**Computed Fermi velocities of selected crystals of space group I4/mmm**

The following values of the Fermi velocities refer to 9 crystals of space group I4/mmm and were obtained from r2SCAN+rVV10 calculations performed with VASP. The calculations start from structures that had already been relaxed at the PBE level. The mean atomic mass is included for reference. It is derived from the composition, not calculated.

\begin{tabular}{lrr}
\hline
crystal & mean Fermi velocity (×10⁵ m/s) & mean atomic mass (u) \\
\hline
VAl3 & 2.23 & 32.97 \\
MgCu2 & 10.97 & 50.47 \\
AlGa3 & 14.81 & 59.04 \\
TiGe2 & 4.63 & 64.38 \\
MoGe2 & 4.05 & 80.40 \\
Ni2PdPt & 3.05 & 104.72 \\
WGe2 & 4.68 & 109.70 \\
TaPd3 & 5.50 & 125.05 \\
Zr2Au & 4.51 & 126.47 \\
\hline
\end{tabular}

For this set of crystals, knowing the Fermi velocity gives little indication of the mean atomic mass.